# Crystals of space group P6_3/mcm that contain antimony: lattice parameter c, volume per atom and density

Calculated with PBE in VASP 6.6.1: lattice parameter c, volume per atom and density of 7 crystals of space group P6_3/mcm that contain antimony. Unlike the other columns, the mean atomic mass needs no calculation. The formula fixes it.

| crystal | c (Å) | volume per atom (Å³) | density (g/cm³) | mean atomic mass (u) |
|---|---|---|---|---|
| Zr5AgSb3 | 5.90 | 21.6 | 7.9 | 103.25 |
| Zr5AlSb3 | 5.86 | 21.4 | 7.3 | 94.26 |
| La5Sb3 | 6.67 | 33.0 | 6.7 | 132.48 |
| Zr5Bi3Sb | 6.06 | 23.6 | 9.4 | 133.87 |
| Zr5CuSb3 | 5.84 | 20.9 | 7.8 | 98.33 |
| Sc5NiSb3 | 5.99 | 21.3 | 5.6 | 72.08 |
| Sc5PtSb3 | 5.96 | 21.8 | 6.6 | 87.24 |

Lattice parameter c and volume per atom tend to rise together. A larger lattice parameter c usually comes with a larger volume per atom. The tendency does not always hold. For Sc5NiSb3, the lattice parameter c is larger than for Zr5AgSb3 (5.99 Å against 5.90 Å), and still its volume per atom is smaller (21.3 Å³ against 21.6 Å³). The lattice parameter c ranges from 5.84 Å for Zr5CuSb3 to 6.67 Å for La5Sb3. Averaged over the 4 crystals that contain zirconium, the lattice parameter c comes to 5.92 Å. Over the others it comes to 6.21 Å.